**Films that contain iridium: mean nearest-neighbour distance, density of states near the Fermi level, surface energy and work function**

I calculated the mean nearest-neighbour distance, density of states near the Fermi level, surface energy and work function of 11 films that contain iridium with PBE in the unnamed plane-wave code, and the table below lists the results.

```
crystal           crystal structure    film  mean nearest-neighbour distance (Å)  DOS within 0.2 eV of the Fermi level (states/eV per atom)  surface energy (J/m²)  work function (eV)
Rh5Ir(100)                     C2/m   6.6 Å                                 2.66                                                        1.7                  2.047                 5.0
IrRu2(001)                     C2/m  12.5 Å                                 2.62                                                        1.1                  3.135                 5.0
LaIrSi3(100)                   I4mm   8.6 Å                                 2.53                                                        0.5                  1.218                 4.0
ZrTaIr2Si2(100)              Pmn2_1   3.9 Å                                 2.50                                                        0.7                  2.304                 4.1
Ti2NiIrGe2(100)              Pmn2_1   3.9 Å                                 2.45                                                        0.9                  1.730                 4.4
NiPd2IrGe2(010)              P2_1/m   5.7 Å                                 2.44                                                        0.6                  1.451                 4.8
Ni3Ir(11-20)                   R-3m   5.2 Å                                 2.40                                                        2.1                  2.373                 4.8
Ni3IrSi2Ge2(100)               I4mm  11.6 Å                                 2.39                                                        0.4                  0.953                 4.7
CoIrSi4(101)                 P4/mmm   6.4 Å                                 2.31                                                        0.5                  1.119                 5.0
IrO2(100)                  P4_2/mnm  11.4 Å                                 1.97                                                        0.8                  1.933                 6.1
IrMoO5(010)                    Amm2   7.9 Å                                 1.87                                                        0.3                  0.538                 5.2
```

Crystals with a higher surface energy mostly have a higher density of states near the Fermi level as well, though not in every case. Compare ZrTaIr2Si2(100) and Ti2NiIrGe2(100). The surface energy of ZrTaIr2Si2(100) is higher (2.304 J/m² against 1.730 J/m²), and still its density of states near the Fermi level is lower (0.7 states/eV per atom against 0.9 states/eV per atom). The surface energy runs from 0.538 J/m² for IrMoO5(010) up to 3.135 J/m² for IrRu2(001).